**A comparison of band gaps across crystals of four elements**

This table collects calculated band gaps for 17 crystals of four elements. The calculations were carried out in VASP 6.6.1 with r2SCAN. All structures had first been relaxed with LDA, and these relaxed structures were then used for the calculations. The mean atomic mass in the table is not a calculated result, as it follows directly from the chemical formula.

\begin{tabular}{lrrr}
\hline
crystal & structure & mean atomic mass (u) & band gap (eV) \\
\hline
Ba2TaBiO6 & P4/mmm & 76.06 & 0.00 \\
TaCuRh3W & R3m & 122.84 & 0.00 \\
KTlTeCl6 & P4/nmm & 64.86 & 2.46 \\
Sr2TiSnO6 & P4/mmm & 43.78 & 2.39 \\
LiAlPbBi2 & Pmmm & 131.82 & 0.00 \\
Sr2HfTiO6 & P4mm & 49.76 & 3.16 \\
TiRuPb2O6 & P4/mmm & 65.93 & 0.00 \\
BaCaPb2O6 & P4/mmm & 68.78 & 0.00 \\
GaIn2AsP2 & Imm2 & 72.71 & 1.19 \\
TaCrWC & P-3m1 & 107.20 & 0.00 \\
Sr2SnPbO6 & P4/mmm & 59.71 & 0.36 \\
Be2SiSnN4 & Aem2 & 27.61 & 3.19 \\
Li4TeSeO6 & P1 & 27.53 & 3.57 \\
Rb2CdSe2O6 & R-3m & 48.84 & 4.73 \\
TaMoSi3Ge & P4mm & 72.30 & 0.00 \\
Zr3HfPb4S12 & Pm & 83.28 & 1.26 \\
Sc2AlInO6 & R3 & 32.77 & 4.71 \\
\hline
\end{tabular}

There is a general tendency for the mean atomic mass to be lower where the band gap is larger. Zr3HfPb4S12 and TiRuPb2O6 are a case where the tendency fails, since Zr3HfPb4S12 has the larger band gap (1.26 eV compared with 0.00 eV) but a mean atomic mass that is higher (83.28 u compared with 65.93 u). The 4 crystals that contain tantalum have a mean band gap of 0.00 eV, whereas the others have a mean of 2.08 eV.